# Calculated values: density of states near the Fermi level and net spin moment per atom of films with (100) faces

Each of the 10 films with (100) faces below is given with its density of states near the Fermi level and net spin moment per atom. These were calculated with PBEsol in GPAW 26.7.0.

| crystal | crystal structure | film | DOS within 0.2 eV of the Fermi level (states/eV per atom) | net moment per atom (μB) |
|---|---|---|---|---|
| FeCo8(100) | I4/mmm | 11.1 Å | 1.139 | 1.73 |
| FeCoPt(100) | Imm2 | 5.3 Å | 1.083 | 1.72 |
| Mn2Cu3(100) | C2/m | 7.3 Å | 0.823 | 1.46 |
| CoNiCu(100) | C2/m | 6.1 Å | 1.485 | 0.75 |
| AlCo2Pt(100) | I4/mmm | 9.1 Å | 1.192 | 0.70 |
| CsFe2SiAs(100) | I4mm | 7.3 Å | 0.835 | 0.69 |
| YMn2GeC(100) | Cmcm | 3.7 Å | 0.891 | 0.69 |
| TaVO4(100) | I-4m2 | 7.7 Å | 0.470 | 0.33 |
| VO2(100) | P4_2/mnm | 11.3 Å | 0.464 | 0.33 |
| Tl2NiSnTe4(100) | I-42m | 8.4 Å | 0.771 | 0.21 |

The density of states near the Fermi level is highest for CoNiCu(100) (1.485 states/eV per atom) and lowest for VO2(100) (0.464 states/eV per atom). The density of states near the Fermi level and the net spin moment per atom tend to go together. A higher density of states near the Fermi level usually comes with a larger net spin moment per atom. One exception is CoNiCu(100) against FeCo8(100). CoNiCu(100) has the higher density of states near the Fermi level (1.485 states/eV per atom against 1.139 states/eV per atom), but its net spin moment per atom is smaller: 0.75 μB against 1.73 μB. The 4 crystals that contain cobalt have a mean density of states near the Fermi level of 1.225 states/eV per atom. The rest average 0.709 states/eV per atom. The density of states near the Fermi level of Mn2Cu3(100) (0.823 states/eV per atom) is close to that of CsFe2SiAs(100) (0.835 states/eV per atom). The net spin moment per atom, though, is 1.46 μB for Mn2Cu3(100) and 0.69 μB for CsFe2SiAs(100).